**Calculated Fermi velocity, density of states near the Fermi level and mean nearest-neighbour distance of crystals that contain iodine**

Calculated Fermi velocity, density of states near the Fermi level and mean nearest-neighbour distance are given for 7 crystals that contain iodine. The calculations used vdW-DF-cx and were run in SIESTA 5.4.2. Mean atomic masses in the table are derived from the formulae, not from the calculations.

```
crystal  structure  mean Fermi velocity (×10⁵ m/s)  DOS within 0.2 eV of the Fermi level (states/eV per atom)  mean atomic mass (u)  mean nearest-neighbour distance (Å)
CoI2     CdI2 type                           2.050                                                        1.1                104.24                                2.675
YI           P-3m1                           2.089                                                        1.4                107.90                                3.101
Co2PI        P-6m2                           2.906                                                        0.8                 68.94                                2.411
Ni2PI        P-6m2                           3.417                                                        0.8                 68.81                                2.440
LaI2        I4/mmm                           4.460                                                        0.4                130.90                                3.353
BiI2        I4/mmm                           5.387                                                        0.6                154.26                                3.377
SbI2        I4/mmm                           5.468                                                        0.6                125.19                                3.326
```

The density of states near the Fermi level and the Fermi velocity broadly move in opposite directions: a higher density of states near the Fermi level usually comes with a lower Fermi velocity. A counterexample is SbI2 against LaI2: its density of states near the Fermi level is higher (0.6 states/eV per atom against 0.4 states/eV per atom), but its Fermi velocity of 5.468 ×10⁵ m/s is higher than the 4.460 ×10⁵ m/s of LaI2. SbI2 has the highest Fermi velocity in this set (5.468 ×10⁵ m/s). The lowest value is that of CoI2 (2.050 ×10⁵ m/s).